## Table: density and volume per atom of crystals that contain boron

The table below lists the density and volume per atom of 16 crystals that contain boron, calculated with LDA in VASP. Unlike the other columns, the mean atomic mass was not calculated. It is fixed by the formula of each crystal.

| crystal | structure | density (g/cm³) | mean atomic mass (u) | volume per atom (Å³) |
|---|---|---|---|---|
| B2O3 | Cmc2_1 | 3.2 | 13.9 | 7.3 |
| Be2B | antifluorite | 2.1 | 9.6 | 7.6 |
| W2B5 | R-3m | 12.3 | 60.2 | 8.2 |
| BN | P-1 | 2.4 | 12.4 | 8.7 |
| BN | Fmm2 | 2.4 | 12.4 | 8.7 |
| ReB2 | P6_3/mmc | 12.9 | 69.3 | 8.9 |
| ZrB2 | P6/mmm | 6.3 | 37.6 | 9.9 |
| BPO4 | I-4 | 2.9 | 17.6 | 10.2 |
| TiNbB2 | Amm2 | 6.4 | 40.6 | 10.6 |
| YbB2 | P6/mmm | 9.8 | 64.9 | 10.9 |
| B2AsN | P6/mmm | 4.0 | 27.6 | 11.4 |
| BAs | rock salt | 6.1 | 42.9 | 11.7 |
| BAs | zinc blende | 5.3 | 42.9 | 13.3 |
| HfB | zinc blende | 9.2 | 94.7 | 17.0 |
| NaB | rock salt | 1.6 | 16.9 | 17.6 |
| BBi | zinc blende | 9.2 | 109.9 | 19.8 |

At the top of the range for density is ReB2, with 12.9 g/cm³. At the bottom is NaB, with 1.6 g/cm³. As the mean atomic mass becomes higher, the density mostly becomes higher too, with some exceptions.

Compare HfB with W2B5: HfB has the higher mean atomic mass (94.7 u against 60.2 u) but the lower density (9.2 g/cm³ against 12.3 g/cm³). Why is HfB less dense than W2B5 despite its heavier atoms? Its atoms occupy more room, 17.0 Å³ per atom compared with 8.2 Å³, and density is the mean atomic mass divided by the volume per atom. Comparing NaB with BN (P-1) gives another counter-example: the mean atomic mass of NaB is 16.9 u and that of BN (P-1) is 12.4 u, so NaB has the higher mean atomic mass, but its density is lower, at 1.6 g/cm³ against 2.4 g/cm³. NaB is less dense than BN (P-1) even though its atoms are heavier. The reason is its larger volume per atom, 17.6 Å³ against 8.7 Å³, since density is simply mean atomic mass divided by volume per atom. The 3 crystals that contain nitrogen have a mean density of 2.9 g/cm³, compared with 6.7 g/cm³ for the others.

Bear in mind that volumes from LDA are typically a little too small, which makes the densities slightly too high.